Point defects in crystals that contain cadmium: change in volume per atom and distance to the site's neighbours

Below you'll find 13 point defects in crystals that contain cadmium with their change in volume per atom and distance to the site's neighbours. These are calculated values. The method was PBEsol, run in GPAW.

```
crystal      crystal structure                                              defect  change in volume (%)  mean distance to neighbours (Å)
CdO                zinc blende                          Al-doped, cell of 32 atoms                 -2.80                             1.81
CdCuO2                    P3m1                                              25% Fe                  1.26                             1.99
Cd6TeS5                   P3m1                                            4.17% Li                 -1.00                             2.45
ZnCd3Se4                 P-43m                           S-doped, cell of 32 atoms                 -0.84                             2.49
ZnCd2HgSe3S                 Pm                          As-doped, cell of 32 atoms                 -0.33                             2.52
Zn3CdTe2S2                Cmm2     16.7% Ga, −2% biaxial strain in the (010) plane                  1.28                             2.54
ZnCd2HgS4                 P3m1                                              25% As                  1.39                             2.60
CdSnP2                   I-42d                          Bi-doped, cell of 32 atoms                  1.38                             2.68
Cd2SeS                    P3m1                                              25% Cl                  3.68                             2.75
CdSnSb2                  I-42d  12.5% In, +0.75% biaxial strain in the (001) plane                 -0.33                             2.81
Ga2CdSe4                   I-4                          Tl-doped, cell of 35 atoms                  1.77                             2.82
CdPbTeSe                   R3m                          Sb-doped, cell of 28 atoms                  0.74                             3.03
ZnCdTe2                    R3m                          Sb-doped, cell of 28 atoms                  2.21                             3.04
```

Cd2SeS with 25% Cl has the largest change in volume per atom in the table, at 3.68 %. Al-doped CdO has the smallest, at -2.80 %. Crystals with a larger distance to the site's neighbours mostly have a larger change in volume per atom as well. It is a tendency, not a strict rule. Sb-doped CdPbTeSe and ZnCd2HgS4 with 25% As go against this. Sb-doped CdPbTeSe has the larger distance to the site's neighbours, 3.03 Å against 2.60 Å. Yet its change in volume per atom is smaller, 0.74 % against 1.39 %.